The following values of surface energy and mean nearest-neighbour distance were obtained from PET-OMAD-S calculations in UPET for 10 films that contain nickel.

| crystal | crystal structure | film | surface energy (J/m²) | mean nearest-neighbour distance (Å) |
|---|---|---|---|---|
| NiAg3(111) | Cu3Au type | 11.3 Å | 1.165 | 2.7081 |
| NiAu3(111) | Cu3Au type | 4.6 Å | 1.145 | 2.6396 |
| InNi2Sn(110) | Heusler | 9.0 Å | 0.683 | 2.6283 |
| NiAgSn2(10-10) | P-3m1 | 10.8 Å | 0.873 | 2.5816 |
| Zr2Ni(101) | I4/mcm | 4.1 Å | 1.781 | 2.4712 |
| Ni2Ge(11-20) | P6_3/mmc | 6.0 Å | 1.452 | 2.3827 |
| Al4Ni3(001) | C2/m | 13.6 Å | 1.606 | 2.3728 |
| Ni3Pd2PtSi3(010) | Amm2 | 15.9 Å | 1.954 | 2.3347 |
| Co2NiSi6(100) | I4/mmm | 3.8 Å | 1.792 | 2.2656 |
| VNiF(11-20) | R3m | 3.9 Å | 1.472 | 2.0843 |

As a general tendency, the surface energy is lower where the mean nearest-neighbour distance is larger. One exception concerns NiAg3(111) and InNi2Sn(110). The mean nearest-neighbour distance is larger for NiAg3(111) (2.7081 Å) than for InNi2Sn(110) (2.6283 Å), while the surface energy of NiAg3(111), at 1.165 J/m², is higher than that of InNi2Sn(110), at 0.683 J/m². The largest mean nearest-neighbour distance in the table belongs to NiAg3(111), at 2.7081 Å, and the smallest to VNiF(11-20), at 2.0843 Å.